### Table of defect formation energy and maximum shift of a host atom for point defects in crystals that contain silicon

The table holds calculated defect formation energy and maximum shift of a host atom. It covers 20 point defects in crystals that contain silicon. The method is PBEsol, and the program is GPAW.

```json
[
  {"crystal": "WSiGe", "crystal structure": "I4mm", "defect": "Ge-on-Si antisite, cell of 27 atoms", "defect formation energy (eV)": 0.58, "max. shift of a host atom (Å)": 0.023},
  {"crystal": "Si5Ge3", "crystal structure": "Cmm2", "defect": "Si-on-Ge antisite (next to 1 Ge and 3 Si), cell of 32 atoms", "defect formation energy (eV)": -0.05, "max. shift of a host atom (Å)": 0.039},
  {"crystal": "SiGe2", "crystal structure": "Imma", "defect": "Si-on-Ge antisite (next to 2 Ge and 2 Si), cell of 30 atoms", "defect formation energy (eV)": -0.03, "max. shift of a host atom (Å)": 0.041},
  {"crystal": "SiGe5", "crystal structure": "P3m1", "defect": "Ge-on-Si antisite, cell of 24 atoms", "defect formation energy (eV)": 0.07, "max. shift of a host atom (Å)": 0.043},
  {"crystal": "SiO2", "crystal structure": "P4_12_12", "defect": "H interstitial, cell of 25 atoms", "defect formation energy (eV)": 2.41, "max. shift of a host atom (Å)": 0.045},
  {"crystal": "Si9Ge2C", "crystal structure": "P3m1", "defect": "Si-on-Ge antisite (site 2 of 2), cell of 48 atoms", "defect formation energy (eV)": -0.15, "max. shift of a host atom (Å)": 0.068},
  {"crystal": "SiGeSn2C4", "crystal structure": "P-4m2", "defect": "Ge-on-Si antisite, cell of 32 atoms", "defect formation energy (eV)": 1.07, "max. shift of a host atom (Å)": 0.076},
  {"crystal": "Si2Ge9Sn", "crystal structure": "P3m1", "defect": "Sn-on-Ge antisite (site 5 of 9), cell of 36 atoms", "defect formation energy (eV)": 0.24, "max. shift of a host atom (Å)": 0.133},
  {"crystal": "ScNbSi2Te8", "crystal structure": "Cm", "defect": "Si vacancy (next to 1 Sc and 3 Te), cell of 35 atoms", "defect formation energy (eV)": 0.65, "max. shift of a host atom (Å)": 0.213},
  {"crystal": "MoSi2C3", "crystal structure": "P3m1", "defect": "C-on-Si antisite (site 1 of 4), cell of 48 atoms", "defect formation energy (eV)": 3.79, "max. shift of a host atom (Å)": 0.232},
  {"crystal": "Si3GeSnC3", "crystal structure": "P3m1", "defect": "Si-on-C antisite (site 3 of 3), cell of 32 atoms", "defect formation energy (eV)": 1.42, "max. shift of a host atom (Å)": 0.310},
  {"crystal": "Si15Ge", "crystal structure": "Amm2", "defect": "Si vacancy (site 3 of 8), cell of 31 atoms", "defect formation energy (eV)": 3.07, "max. shift of a host atom (Å)": 0.321},
  {"crystal": "Si3Ge", "crystal structure": "C2/m", "defect": "Si vacancy (next to 2 Ge and 2 Si), cell of 31 atoms", "defect formation energy (eV)": 3.10, "max. shift of a host atom (Å)": 0.376},
  {"crystal": "Si13Ge3", "crystal structure": "Cm", "defect": "Ge vacancy (next to 3 Ge and 1 Si), cell of 31 atoms", "defect formation energy (eV)": 2.48, "max. shift of a host atom (Å)": 0.429},
  {"crystal": "SiGe7", "crystal structure": "Amm2", "defect": "H interstitial, cell of 33 atoms", "defect formation energy (eV)": 1.36, "max. shift of a host atom (Å)": 0.450},
  {"crystal": "SiGeSnO6", "crystal structure": "P1", "defect": "O vacancy (site 1 of 6), cell of 26 atoms", "defect formation energy (eV)": 3.55, "max. shift of a host atom (Å)": 0.471},
  {"crystal": "Si9Ge", "crystal structure": "I-4m2", "defect": "Ge vacancy, cell of 49 atoms", "defect formation energy (eV)": 3.22, "max. shift of a host atom (Å)": 0.494},
  {"crystal": "SiGe3", "crystal structure": "P3m1", "defect": "Si vacancy (site 2 of 2), cell of 31 atoms", "defect formation energy (eV)": 2.13, "max. shift of a host atom (Å)": 0.561},
  {"crystal": "Si3Ge2", "crystal structure": "Cm", "defect": "Si vacancy (site 3 of 6), cell of 29 atoms", "defect formation energy (eV)": 3.28, "max. shift of a host atom (Å)": 0.701},
  {"crystal": "SiGeO4", "crystal structure": "C222_1", "defect": "O interstitial, cell of 25 atoms", "defect formation energy (eV)": 1.74, "max. shift of a host atom (Å)": 0.873}
]
```

The defect formation energy ranges from −0.15 eV for the Si-on-Ge antisite in Si9Ge2C to 3.79 eV for the C-on-Si antisite in MoSi2C3. A larger maximum shift of a host atom tends to go with a higher defect formation energy. The O interstitial in SiGeO4 and the C-on-Si antisite in MoSi2C3 run against this tendency. The maximum shift of a host atom of the O interstitial in SiGeO4 is larger, at 0.873 Å against 0.232 Å. Yet its defect formation energy is lower, at 1.74 eV against 3.79 eV. A further case runs against the tendency. For the Si-on-Ge antisite in Si9Ge2C, the maximum shift of a host atom is 0.068 Å, and for the Ge-on-Si antisite in WSiGe it is 0.023 Å. The defect formation energy of the Si-on-Ge antisite in Si9Ge2C is lower, at −0.15 eV compared to 0.58 eV for the Ge-on-Si antisite in WSiGe. All defects are neutral. Their energies refer to atoms exchanged with the pure elements.